Table of density, mean nearest-neighbour distance and minimum direct gap for crystals that contain aluminium

This table contains 10 crystals that contain aluminium together with their density, mean nearest-neighbour distance and minimum direct gap. None of the values were taken from elsewhere, since I calculated all of them with PBEsol+D3 in SIESTA 5.4.2.

```
crystal,structure,density (g/cm³),mean nearest-neighbour distance (Å),minimum direct gap (eV)
AlAs,wurtzite,3.69,2.4586,1.850
AlGa3P4,P-4m2,3.69,2.3590,1.516
Al3SbAs2,I-4m2,3.91,2.5093,1.201
Al3BAs4,P-43m,3.98,2.2652,1.232
GaAlAs2,R3m,4.48,2.4569,0.940
AlGaCu2Se4,I-4,5.23,2.3986,0.749
AlGaO3,R-3,5.26,1.8823,4.090
AlTlAsP,R3m,5.66,2.4390,0.298
AlAgO2,R-3m,6.37,1.9599,2.875
AlBiO3,cubic perovskite,8.91,2.0325,1.899
```

When I compared the mean nearest-neighbour distance with the minimum direct gap, a larger mean nearest-neighbour distance was most of the time linked to a smaller minimum direct gap. For AlAs and AlGaCu2Se4, the relation is reversed. The mean nearest-neighbour distance of AlAs is larger (2.4586 Å against 2.3986 Å), but its minimum direct gap is larger (1.850 eV against 0.749 eV). A similar mean nearest-neighbour distance does not mean a similar minimum direct gap here. AlAs and AlTlAsP have mean nearest-neighbour distances of 2.4586 Å and 2.4390 Å, but minimum direct gaps of 1.850 eV and 0.298 eV.